The values in the following table are the change in volume per atom, distance to the site's neighbours and maximum gap near the Fermi level of 13 point defects in crystals that contain silicon. I obtained them from PBEsol calculations carried out in GPAW.

| crystal | crystal structure | defect | change in volume (%) | mean distance to neighbours (Å) | max. gap near the Fermi level (eV) |
|---|---|---|---|---|---|
| SiGe | zinc blende | 6.25% Bi | 2.1 | 2.70 | 0.3 |
| Si3Ge5 | Cm | In-doped, cell of 32 atoms | 1.7 | 2.56 | 0.2 |
| Si3Ge2 | C2/m | In-doped, cell of 30 atoms | 1.3 | 2.54 | 0.3 |
| Si5Ge2 | Cm | 12.5% As | -0.3 | 2.44 | 0.3 |
| Si5Ge | I-4m2 | P-doped, cell of 30 atoms | -0.8 | 2.37 | 0.5 |
| Zr3Si3N8 | R3 | C-doped, cell of 28 atoms | -0.1 | 2.12 | 1.3 |
| Si5Ge3 | R3m | B-doped, cell of 32 atoms | -2.9 | 2.10 | 0.2 |
| SiGe3O8 | Cmmm | In-doped, cell of 24 atoms | 4.9 | 2.07 | 1.9 |
| ZrSiC2 | R3m | B-doped, +3.6% biaxial strain in the (0001) plane, cell of 28 atoms | 0.8 | 1.97 | 0.8 |
| Si3GeO8 | C2/m | F-doped, cell of 36 atoms | 2.3 | 1.96 | 2.8 |
| Si3Ge3N8 | P-6 | 4.17% O | 1.1 | 1.92 | 2.7 |
| SiC | wurtzite | 5.56% N | -0.4 | 1.91 | 2.2 |
| SiGeO4 | P2_1 | N-doped, cell of 24 atoms | 0.3 | 1.78 | 2.5 |

The largest change in volume per atom in the table belongs to In-doped SiGe3O8 (4.9 %), the smallest to B-doped Si5Ge3 (-2.9 %). In this table the change in volume per atom and the maximum gap near the Fermi level show no clear relation. I compared the 3 crystals that contain oxygen with the remainder. Their mean change in volume per atom is 2.5 %, that of the others 0.2 %.